Calculated formation energy and band gap for crystals of space group Imm2 that contain selenium

Below you will find 8 crystals of space group Imm2 that contain selenium with their formation energy and band gap, all of them computed with r2SCAN in GPAW 26.7.0.

```
crystal     formation energy (eV/atom)  band gap (eV)
Cd3Te2Se                        -0.620          0.977
Cd5SeS4                         -0.804          1.307
Cd2PbTe2Se                      -0.494          1.277
BiP3Te4Se2                       0.227          0.000
Cd4HgSe5                        -0.659          0.643
Hg3Te2Se                        -0.241          0.000
Au2GeSe3                        -0.047          0.000
Zn3Te2Se                        -0.653          1.602
```

In the series Zn3Te2Se 1.602 eV, Cd3Te2Se 0.977 eV, Hg3Te2Se 0.000 eV, only one element changes, moving down a group of the periodic table, and the band gap falls at every step. Crystals with a larger band gap mostly have a lower formation energy. Cd2PbTe2Se and Cd4HgSe5 go against this. The band gap of Cd2PbTe2Se is larger (1.277 eV against 0.643 eV), but its formation energy is higher than that of Cd4HgSe5 (-0.494 eV/atom against -0.659 eV/atom). For the 4 crystals that contain cadmium, the average band gap is 1.051 eV. For all the others it is 0.401 eV.